### Computed substitution energy, distance to the site's neighbours and change in volume per atom of selected oxygen-doped crystals that contain nitrogen

We calculated the substitution energy, distance to the site's neighbours and change in volume per atom of 9 oxygen-doped crystals that contain nitrogen with MACE-MPA-0, using MACE. The results are collected in the table.

```
crystal  crystal structure                     defect  substitution energy (eV)  mean distance to neighbours (Å)  change in volume (%)
Y4TaN5                  I4  O-doped, cell of 40 atoms                     -2.33                           2.4456                  -0.1
YScN2               P4/mmm  O-doped, cell of 32 atoms                     -3.44                           2.4178                  -0.3
Zr3HfN4              Pm-3m  O-doped, cell of 32 atoms                     -1.64                           2.3850                   0.3
Sc4InN5               C2/m  O-doped, cell of 30 atoms                     -3.06                           2.3103                  -0.4
NbN                WC type  O-doped, cell of 36 atoms                     -0.68                           2.2679                   0.2
Ti4CN3              P4/mmm  O-doped, cell of 32 atoms                     -1.69                           2.1979                   0.3
Ge3N4                I-43d  O-doped, cell of 28 atoms                     -1.95                           1.9715                   0.9
BN             zinc blende  O-doped, cell of 54 atoms                     -0.54                           1.6610                   0.0
SrN6                  Fddd  O-doped, cell of 42 atoms                     -1.07                           1.3468                  -0.6
```

The distance to the site's neighbours ranges from 1.3468 Å for O-doped SrN6 to 2.4456 Å for O-doped Y4TaN5. As a rule, the distance to the site's neighbours is smaller where the substitution energy is higher, though the rule is not strict. One exception is O-doped Zr3HfN4. Its substitution energy is higher than that of O-doped Ge3N4 (-1.64 eV against -1.95 eV), and still its distance to the site's neighbours, at 2.3850 Å, is larger than that of O-doped Ge3N4, at 1.9715 Å.

The defect energies refer to neutral defects, with atoms exchanged with the pure elements.